The table lists the volume per atom and density of 16 crystals of space group Pm, calculated with PET-OMat-S in UPET. The mean atomic mass follows from the formula of each crystal and therefore does not depend on the calculations.

\begin{tabular}{lrrr}
\hline
crystal & volume per atom (Å³) & mean atomic mass (u) & density (g/cm³) \\
\hline
Zn3CdS4 & 21.61 & 55 & 4.195 \\
AlIn3As2N2 & 19.65 & 69 & 5.802 \\
FeOsSb3As & 20.03 & 114 & 9.481 \\
Ga5InAs3P3 & 23.22 & 65 & 4.656 \\
Ge3SnTe2SeS & 27.09 & 88 & 5.386 \\
Al3Ga3CoNiPt2 & 15.24 & 80 & 8.693 \\
TaNiSiGe & 14.80 & 85 & 9.549 \\
Ta2Nb2Si3Ge & 16.44 & 88 & 8.897 \\
AlGa2AuP4 & 21.10 & 61 & 4.793 \\
Ta3NbO10 & 14.21 & 57 & 6.641 \\
AlGa5P6 & 20.87 & 47 & 3.722 \\
NiPt7Si7Ge & 15.13 & 106 & 11.618 \\
Hf3Ti2MoN6 & 10.78 & 68 & 10.416 \\
Ti5NiPd2Si8 & 14.57 & 46 & 5.240 \\
Pd5PtSiGe2 & 15.20 & 100 & 10.932 \\
Cd4Te3Se & 34.67 & 114 & 5.456 \\
\hline
\end{tabular}

Sorted by mean atomic mass, the crystals fall roughly into the same order by density. A higher mean atomic mass usually comes with a higher density. Compare Cd4Te3Se (mean atomic mass 114 u, density 5.456 g/cm³) with Hf3Ti2MoN6 (mean atomic mass 68 u, density 10.416 g/cm³). The mean atomic mass is higher for Cd4Te3Se, but the density is lower, contrary to the tendency. The lower density of Cd4Te3Se despite its heavier atoms follows from its volume per atom of 34.67 Å³, against 10.78 Å³ for Hf3Ti2MoN6. Density equals mean atomic mass divided by volume per atom, and here the volume ratio exceeds the mass ratio.

A calculated result does not establish that a crystal can be made, and some of the crystals considered here exist only on paper.